Using Quantum ESPRESSO at the PBE level, the net spin moment per atom, formation energy and mean nearest-neighbour distance were worked out for 8 crystals of three elements, as the table shows.

| crystal | net moment per atom (μB) | formation energy (eV/atom) | mean nearest-neighbour distance (Å) |
|---|---|---|---|
| Cr2CdSe4 (spinel) | 0.857 | -0.563 | 2.5696 |
| Ni2PdPt (R3m) | 0.512 | 0.018 | 2.5398 |
| Fe2Ni5Pt3 (P4/mmm) | 0.943 | -0.033 | 2.5140 |
| FeCo2Pd (P4mm) | 1.642 | 0.005 | 2.5044 |
| Co6RuW (P-6m2) | 0.523 | 0.059 | 2.4947 |
| Sc2NiSe4 (spinel) | 0.227 | -1.163 | 2.4804 |
| KNiO2 (I-42d) | 0.000 | -1.031 | 2.0720 |
| V3GaO6 (R3) | 0.200 | -1.932 | 1.7552 |

At one end of the range was Cr2CdSe4, with a mean nearest-neighbour distance of 2.5696 Å. At the other was V3GaO6, with 1.7552 Å. The mean nearest-neighbour distance and the net spin moment per atom tended to go up together in this table. A counterexample came from Cr2CdSe4 and FeCo2Pd: with 2.5696 Å the mean nearest-neighbour distance of Cr2CdSe4 was larger than the 2.5044 Å of FeCo2Pd, but its net spin moment per atom of 0.857 μB was smaller than 1.642 μB. Although the mean nearest-neighbour distance of FeCo2Pd (2.5044 Å) was close to that of Co6RuW (2.4947 Å), their net spin moments per atom differed markedly, at 1.642 μB and 0.523 μB.